My calculations with LDA in CP2K 2026.2 gave the band gap and electron affinity of the 9 films that contain copper shown in the table. The atomic positions and cell shapes come from a relaxation that I had done before with PBE.

```
crystal             crystal structure    film  band gap (eV)  electron affinity (eV)
GaCuSeS(010)                       Cc   3.9 Å            1.9                   3.893
LaInCu2O4(010)                   C2/m   3.6 Å            1.6                   3.835
Cu2HgI4(101)                    I-42m   5.6 Å            1.3                   4.247
Cu3Ag2BrCl4(11-20)                R3m   3.9 Å            1.0                   4.219
GaCuSe2(110)                    I-42d   8.0 Å            0.9                   4.359
CuAsS(010)                       Pnma   5.7 Å            0.9                   4.177
Cu3AgO2(0001)                    R-3m  12.5 Å            0.8                   5.066
AlIn2Cu3O6(010)                  C2/m  14.4 Å            0.2                   4.379
AlInCu2O4(11-20)                P-3m1   7.8 Å            0.2                   4.769
```

- I found the largest electron affinity for Cu3AgO2(0001), at 5.066 eV, while the smallest belongs to LaInCu2O4(010), at 3.835 eV.
- In general I found that a larger band gap goes together with a smaller electron affinity, but not in every case.
- For Cu2HgI4(101) and CuAsS(010), the relation is reversed. The band gap of Cu2HgI4(101) is larger (1.3 eV against 0.9 eV), but its electron affinity is larger (4.247 eV against 4.177 eV).
- If I only take the 4 crystals that contain oxygen, the mean electron affinity is 4.512 eV. The other crystals give a mean of 4.179 eV.